Computed minimum direct gap, electron affinity and ionisation energy of films that contain phosphorus

We calculated minimum direct gap, electron affinity and ionisation energy for 9 films that contain phosphorus. The method was PBE0@PBE and the program was GPAW 26.7.0. The results are collected in the table below. Before these calculations, each structure had been relaxed with PBE.

```
crystal         crystal structure    film  minimum direct gap (eV)  electron affinity (eV)  ionisation energy (eV)
BaMg2P2(11-20)              P-3m1  11.0 Å                    2.698                     2.2                   4.768
LiZnP(110)           half-Heusler   6.1 Å                    2.776                     2.9                   5.194
Al2SbP(11-20)                 R3m   8.3 Å                    2.522                     3.6                   5.801
Mg2PBr(11-20)                 R3m   8.5 Å                    2.679                     3.5                   6.109
Ga3As2P(100)                 Imm2   4.0 Å                    3.260                     3.0                   6.146
AlGa2P2N(100)                Imm2   3.6 Å                    2.676                     3.5                   6.161
Al2GaP3(010)                 Imm2  11.7 Å                    3.215                     3.7                   6.363
ZnP2O6(001)                  C2/c   7.1 Å                    4.646                     4.0                   8.594
AlPO4(100)                    I-4   7.6 Å                    6.253                     3.9                  10.159
```

The ionisation energy and the electron affinity tend to move together. A crystal with a higher ionisation energy usually has a larger electron affinity as well. Ga3As2P(100) and Al2SbP(11-20) go against this tendency. Ga3As2P(100) has the higher ionisation energy of the two (6.146 eV and 5.801 eV), but its electron affinity of 3.0 eV is smaller than that of Al2SbP(11-20), which is 3.6 eV. For the electron affinity, a mean of 3.7 eV holds for the 4 crystals that contain aluminium, and a mean of 3.1 eV for the others.